For 16 films that contain germanium, this entry gives surface energy and mean nearest-neighbour distance as obtained from PET-MAD-S 1.6 calculations in UPET.

| crystal | crystal structure | film | surface energy (J/m²) | mean nearest-neighbour distance (Å) |
|---|---|---|---|---|
| GeO2(100) | rutile | 8.9 Å | 1.16 | 1.844 |
| Si4GeC(010) | Cm | 3.6 Å | 1.08 | 1.962 |
| Cr3GeN(100) | P-42_1m | 5.3 Å | 2.09 | 1.977 |
| Ge2PbC(11-20) | P-6m2 | 9.8 Å | 0.82 | 2.116 |
| GeSn4C3(11-20) | R3m | 3.8 Å | 0.88 | 2.142 |
| Si2Ge3C(100) | Imm2 | 7.2 Å | 1.16 | 2.152 |
| LiBe2GePb(100) | P4/nmm | 3.9 Å | 0.49 | 2.359 |
| PdPtSiGe(001) | P2_1/m | 6.1 Å | 1.07 | 2.426 |
| Pt2SiGe(100) | Pmma | 5.0 Å | 0.65 | 2.454 |
| PdPtGe2(010) | Pmn2_1 | 5.7 Å | 1.38 | 2.477 |
| Pd2Ge(10-10) | P-62m | 17.4 Å | 1.39 | 2.505 |
| ThCu2Ge2(100) | I4/mmm | 8.3 Å | 1.53 | 2.536 |
| ZrTiSi2Ge2(100) | C2 | 8.7 Å | 1.40 | 2.576 |
| Zr2SiGe(100) | Pmn2_1 | 3.8 Å | 1.75 | 2.609 |
| Li4MgHg2Ge(11-20) | R3m | 6.8 Å | 0.66 | 2.703 |
| Sc2GeTe4(100) | I-4m2 | 8.9 Å | 0.26 | 2.810 |

Between Sc2GeTe4(100), at 0.26 J/m², and Cr3GeN(100), at 2.09 J/m², lie all other surface energies of the table. No clear relation between surface energy and mean nearest-neighbour distance appears in this table.